Table of point defects in crystals that contain boron with computed distance to the site's neighbours, change in volume per atom, maximum atomic spin moment and maximum gap near the Fermi level

We computed distance to the site's neighbours, change in volume per atom, maximum atomic spin moment and maximum gap near the Fermi level with PBEsol in Quantum ESPRESSO for 10 point defects in crystals that contain boron, and the table gives the results.

| crystal | crystal structure | defect | mean distance to neighbours (Å) | change in volume (%) | max. spin moment of an atom (μB) | max. gap near the Fermi level (eV) |
|---|---|---|---|---|---|---|
| Ba2MgB2O6 | R-3m | 25% Si | 1.618 | 2.347 | 0.1 | 1.916 |
| LaB2ClO4 | P-1 | Co-doped, cell of 32 atoms | 1.808 | 3.063 | 2.5 | 1.982 |
| Mg3B2O6 | Pnnm | 25% Hg | 2.072 | 10.307 | 0.2 | 2.152 |
| BaAlBO3F2 | P-62c | K-doped, cell of 48 atoms | 2.951 | 0.927 | 0.0 | 6.221 |
| RhBO3 | R-3c | Pt-doped, cell of 40 atoms | 2.060 | 1.264 | 0.3 | 0.923 |
| AlB2N3 | I-4m2 | Cd-doped, cell of 30 atoms | 2.044 | 2.852 | 0.1 | 2.811 |
| LaSc3B4O12 | R32 | 25% Ge | 1.765 | 4.395 | 0.1 | 2.333 |
| CrBO3 | R-3c | N-doped, cell of 40 atoms | 1.462 | -0.320 | 2.3 | 0.508 |
| K3Ta3B2O12 | P-62m | Ni-doped, cell of 40 atoms | 1.730 | 2.267 | 1.6 | 1.070 |
| KBe2BO3F2 | R32 | S-doped, cell of 36 atoms | 2.077 | 5.282 | 0.4 | 4.199 |

The maximum gap near the Fermi level and the distance to the site's neighbours tend to go up together: where the maximum gap near the Fermi level is larger, the distance to the site's neighbours is mostly larger as well. The tendency does not hold for LaSc3B4O12 with 25% Ge compared with Pt-doped RhBO3. Although the maximum gap near the Fermi level of LaSc3B4O12 with 25% Ge is larger, at 2.333 eV against 0.923 eV, its distance to the site's neighbours of 1.765 Å is smaller than the 2.060 Å of Pt-doped RhBO3.